**Crystals that contain iron and their calculated Debye temperature and Poisson's ratio**

We used UPET with PET-OMat-S to calculate the Debye temperature and Poisson's ratio of 13 crystals that contain iron, and the table summarizes what came out. The mean atomic mass listed in the table is taken from the formula rather than from the calculations.

```
crystal	elastic Debye temperature (K)	Poisson's ratio	mean atomic mass (u)
Mn2Fe3Pt3 (Pmm2)	394.86	0.32	108
MnFeCo2Ni2Pt2 (P4mm)	380.61	0.29	92
FeMo3 (R-3m)	377.54	0.32	86
FeNiPdRh (Pmmm)	401.31	0.28	81
Fe6CoPt (Amm2)	398.94	0.30	74
FeNi2Mo2 (C2/m)	408.13	0.34	73
MnFeCo2Ni4 (Pmm2)	469.07	0.29	58
MnFeCo2 (Pmmm)	521.19	0.12	57
MnFeCo (I4mm)	462.01	0.21	57
Fe3Ni (Cu3Au type)	414.08	0.24	57
ScFe2 (cubic Laves)	444.09	0.20	52
FeNiP (Pm)	491.82	0.33	49
FeNiSi4 (R-3m)	428.74	0.36	38
```

As a rule, though not in every case, the crystals with a higher mean atomic mass are those with a lower Debye temperature. MnFeCo2 and FeNiSi4 run against this tendency. Although the mean atomic mass of MnFeCo2 is higher, 57 u as against 38 u, its Debye temperature (521.19 K) is higher than that of FeNiSi4 (428.74 K). The same holds for Mn2Fe3Pt3 relative to FeMo3, where the mean atomic mass is higher for Mn2Fe3Pt3 (108 u versus 86 u) while the Debye temperature is higher for Mn2Fe3Pt3, at 394.86 K against 377.54 K. The 3 crystals that contain platinum have a mean Debye temperature of 391.47 K, compared with 441.80 K for the others. The Debye temperature is highest for MnFeCo2 (521.19 K) and lowest for FeMo3 (377.54 K).